Net spin moment per atom, mean nearest-neighbour distance and density of states near the Fermi level of crystals that contain nickel

The table below lists net spin moment per atom, mean nearest-neighbour distance and density of states near the Fermi level for 15 crystals that contain nickel, calculated with PBE in VASP.

| crystal | structure | net moment per atom (μB) | mean nearest-neighbour distance (Å) | DOS within 0.2 eV of the Fermi level (states/eV per atom) |
|---|---|---|---|---|
| Al2CoNi2Ge | P4mm | 0.1 | 2.50 | 0.5 |
| ScNi5 | P6/mmm | 0.2 | 2.45 | 1.0 |
| Ni2CuPt | P-6m2 | 0.3 | 2.56 | 1.4 |
| FeNiIr2 | P-6m2 | 0.4 | 2.58 | 1.2 |
| Ni3Pd2 | I4/mmm | 0.5 | 2.53 | 1.6 |
| Ni3Ir | R-3m | 0.6 | 2.52 | 1.8 |
| Fe2NiPdB2 | Fmm2 | 0.7 | 2.19 | 0.7 |
| CoNi2Ru | Cc | 0.7 | 2.50 | 1.5 |
| MnFe2NiB2 | Fmm2 | 1.0 | 2.15 | 0.6 |
| Fe2Ni3Au3 | P-4m2 | 1.0 | 2.64 | 1.1 |
| MnAlNi | P6_3/mmc | 1.1 | 2.45 | 0.7 |
| FeCoNi2 | P-3m1 | 1.4 | 2.49 | 1.1 |
| Fe2Co3Ni3 | Pmmm | 1.5 | 2.49 | 0.8 |
| Fe2CoNi2 | I4/mmm | 1.7 | 2.43 | 0.7 |
| Fe4Co3Ni | Cmmm | 2.1 | 2.46 | 1.0 |

Ni3Ir has the highest density of states near the Fermi level here, at 1.8 states/eV per atom, and Al2CoNi2Ge the lowest, at 0.5 states/eV per atom. Crystals with a higher density of states near the Fermi level tend to have a larger mean nearest-neighbour distance as well, though not in every case. The tendency does not hold for ScNi5 and Al2CoNi2Ge. Although ScNi5 has the higher density of states near the Fermi level, 1.0 states/eV per atom compared with 0.5 states/eV per atom, its mean nearest-neighbour distance of 2.45 Å is smaller than the 2.50 Å of Al2CoNi2Ge.